**Calculated minimum direct gaps for crystals of space group R3m**

Calculated data: minimum direct gaps of 16 crystals of space group R3m. Method: HSE06. Program: VASP 6.6.1. The crystal structures come from an earlier relaxation with PBE. Mean atomic mass does not depend on the calculations. The formula fixes it.

| crystal | minimum direct gap (eV) | mean atomic mass (u) |
|---|---|---|
| GaAlN2 | 3.82 | 31 |
| AlInO3 | 3.88 | 38 |
| ZrGe2N4 | 1.85 | 42 |
| Al2Ga3P5 | 2.66 | 42 |
| ZnAlInS4 | 2.37 | 48 |
| Al3GaAs3P | 2.00 | 51 |
| PbCO3 | 5.04 | 53 |
| Cu3TeS3Cl | 1.97 | 56 |
| NaScTeS | 2.16 | 57 |
| Al2Ga3As4P | 1.73 | 59 |
| Al4Ga3As7 | 1.65 | 60 |
| ScAgPBr | 2.65 | 66 |
| Al2Ga3Sb2As3 | 0.31 | 73 |
| CdHgS2 | 1.05 | 94 |
| ZnHgTeS | 0.52 | 106 |
| CdPbTeSe | 1.30 | 132 |

PbCO3 has the largest minimum direct gap in the table, 5.04 eV. Al2Ga3Sb2As3 has the smallest minimum direct gap, 0.31 eV. A larger minimum direct gap mostly goes with a lower mean atomic mass in this table. An example that breaks the trend is ScAgPBr, whose minimum direct gap of 2.65 eV is larger than the 1.85 eV of ZrGe2N4, but whose mean atomic mass of 66 u is higher than the 42 u of ZrGe2N4.